### Crystals of 5 elements, calculated band gap, density and volume per atom

Below are band gap, density and volume per atom for 8 crystals of 5 elements. These are calculated values, obtained with PBE in CP2K 2026.2. The atomic mass column is taken from the formula. It was not calculated. PBE tends to overestimate volumes slightly. As a result, densities come out slightly low. These calculations do not tell us whether each crystal can be made. Some of them exist only on paper.

| crystal | structure | band gap (eV) | mean atomic mass (u) | density (g/cm³) | volume per atom (Å³) |
|---|---|---|---|---|---|
| Al3In3Sb3As2P | Cm | 0.000 | 81 | 4.61 | 29.170 |
| HfTiZn2Cu4Se8 | C2 | 0.735 | 78 | 5.53 | 23.334 |
| BaSrCuTeO2 | P4mm | 0.000 | 75 | 5.73 | 21.649 |
| Ba2ZrHfAg4O8 | P-1 | 2.004 | 69 | 6.12 | 18.704 |
| Sc2TaNbN4O2 | Amm2 | 1.288 | 45 | 4.56 | 16.451 |
| Ti2TaNi2PdGe3 | Amm2 | 0.000 | 80 | 8.93 | 14.846 |
| Ba2SrZr2Nb2O12 | R-3m | 2.035 | 49 | 5.44 | 14.831 |
| Ni3Pd2PtSiGe2 | Pm | 0.000 | 84 | 10.09 | 13.854 |

In most cases, the crystal with the larger band gap has the lower mean atomic mass. HfTiZn2Cu4Se8 and BaSrCuTeO2 go against this tendency. HfTiZn2Cu4Se8 has the larger band gap of the two (0.735 eV against 0.000 eV). Yet its mean atomic mass is higher: 78 u against 75 u. The band gap is 2.004 eV for Ba2ZrHfAg4O8 and 2.035 eV for Ba2SrZr2Nb2O12, almost equal. The mean atomic mass, however, is 69 u and 49 u. Averaged over the 4 crystals that contain oxygen, the band gap is 1.332 eV. Over the remaining crystals it is 0.184 eV.